### Notes on maximum shift of a host atom, density of states near the Fermi level and outward shift of the neighbours of point defects in crystals that contain hafnium

I ran r2SCAN calculations in VASP 6.6.1 for 12 point defects in crystals that contain hafnium and collected their maximum shift of a host atom, density of states near the Fermi level and outward shift of the neighbours in the table below.

| crystal | crystal structure | defect | max. shift of a host atom (Å) | DOS within 0.4 eV of the Fermi level (states/eV per atom) | mean outward shift of neighbours (Å) |
|---|---|---|---|---|---|
| HfMoN2 | P-6m2 | Mo vacancy, cell of 31 atoms | 0.3 | 0.43 | 0.174 |
| HfN | NiAs type | N vacancy, cell of 35 atoms | 0.1 | 0.25 | 0.018 |
| Hf3CN2 | C2/m | N-on-C antisite, cell of 24 atoms | 0.0 | 0.26 | 0.020 |
| Hf2CN | R-3m | N-on-C antisite, cell of 28 atoms | 0.0 | 0.22 | 0.018 |
| HfBe2 | P6/mmm | Be vacancy, cell of 35 atoms | 0.2 | 0.49 | 0.098 |
| HfNbC2 | P4/mmm | Hf vacancy, cell of 31 atoms | 0.1 | 0.25 | 0.050 |
| Hf2Cu | I4/mmm | Cu vacancy, cell of 26 atoms | 0.1 | 0.55 | 0.017 |
| Hf2Pd | I4/mmm | Hf vacancy, cell of 26 atoms | 0.2 | 0.78 | 0.019 |
| Hf2NbC3 | I4/mmm | Hf vacancy, cell of 29 atoms | 0.1 | 0.22 | 0.083 |
| HfAl3 | I4/mmm | Al vacancy (site 2 of 3), cell of 31 atoms | 0.1 | 0.28 | −0.023 |
| HfTiC2 | P4/mmm | Ti-on-Hf antisite, cell of 32 atoms | 0.0 | 0.13 | −0.040 |
| HfV2 | cubic Laves | Hf-on-V antisite, cell of 24 atoms | 0.2 | 1.81 | 0.186 |

On the whole, the outward shift of the neighbours is larger where the maximum shift of a host atom is larger. I note the Cu vacancy in Hf2Cu against the N-on-C antisite in Hf3CN2 as an exception: the maximum shift of a host atom is 0.1 Å vs. 0.0 Å, so the maximum shift of a host atom of the Cu vacancy in Hf2Cu is larger, while its outward shift of the neighbours, 0.017 Å, is smaller than the 0.020 Å I get for the N-on-C antisite in Hf3CN2. Of all entries, the Hf-on-V antisite in HfV2 comes out with the largest outward shift of the neighbours (0.186 Å). The smallest outward shift of the neighbours is that of the Ti-on-Hf antisite in HfTiC2, at −0.040 Å.